In the table, 14 crystals of space group P3m1 that contain arsenic are listed together with their density and lattice parameter a, obtained from optB88-vdW calculations performed in VASP. The mean atomic mass listed for each crystal is fixed by its formula rather than computed.

```
crystal,density (g/cm³),mean atomic mass (u),a (Å)
Al2InAsP2,3.611,50.94,4.0438
Al2GaAs2P,3.734,50.75,3.9951
Al2SbAs,3.898,62.66,4.2101
Al3Ga3SbAs5,4.413,65.54,4.1000
Al2InSb2As,4.540,81.20,4.3727
Al2InAsN2,4.645,45.29,3.5327
GaB2As2P,4.662,45.36,3.5457
Ga2InAs2P,4.899,72.51,4.1021
GaIn2As2P,5.016,80.03,4.2133
ZrAsBr,5.090,82.02,3.8253
SnAsBr,5.229,91.18,4.0771
Ga2InSbAs2,5.263,87.64,4.2767
GaInSbAs,5.336,95.31,4.3608
Ga2AsN,5.480,57.09,3.6208
```

The mean atomic masses roughly follow the lattice parameters a, with the higher mean atomic masses found mostly among the crystals of larger lattice parameter a. Compare Al2SbAs and ZrAsBr: the lattice parameter a is larger for Al2SbAs (4.2101 Å against 3.8253 Å), whereas the mean atomic mass of Al2SbAs is lower (62.66 u against 82.02 u). This does not follow the tendency.